Below are 17 crystals that contain fluorine with their static permittivity, volume per atom and bulk modulus. All values are calculated, with PBE in Quantum ESPRESSO.

```
crystal           structure  static relative permittivity  volume per atom (Å³)  bulk modulus (GPa)
LiAgF2                 P3m1                          9.19                 13.50                44.2
RbMgF3     cubic perovskite                          6.66                 14.08                64.5
RbF               rock salt                          7.43                 23.60                24.9
YF3               ReO3 type                          6.33                 20.97                71.7
KAgSiF6               F-43m                          7.01                 16.34                38.6
RbF             zinc blende                          4.05                 30.99                17.4
Na2LiAlF6             Fm-3m                         26.79                 11.22                56.1
AlGaF6                  R-3                          5.79                 12.12                36.5
KMgF3      cubic perovskite                          7.13                 13.29                66.7
CdPb3F8               Pm-3m                         22.85                 16.78                72.6
Sr2NF                  R-3m                         26.48                 19.32                54.4
AlF3              ReO3 type                          4.96                 12.14               122.0
CsCdF3     cubic perovskite                          9.84                 18.83                53.1
RbCaF3     cubic perovskite                         16.08                 18.38                47.3
RbF               CsCl type                         14.74                 20.57                28.6
LiF                wurtzite                          4.58                 10.31                52.3
CsCaF3     cubic perovskite                          9.61                 19.19                47.2
```

The static permittivity of Na2LiAlF6, 26.79, is the highest in the table, and that of RbF (zinc blende), 4.05, is the lowest. The bulk modulus and the static permittivity do not appear to be related in any clear way here. A similar bulk modulus does not mean a similar static permittivity here: YF3 (71.7 GPa) and CdPb3F8 (72.6 GPa) have a static permittivity of 6.33 and 22.85. The densities here are probably slightly too low, since PBE usually gives volumes slightly larger than measured.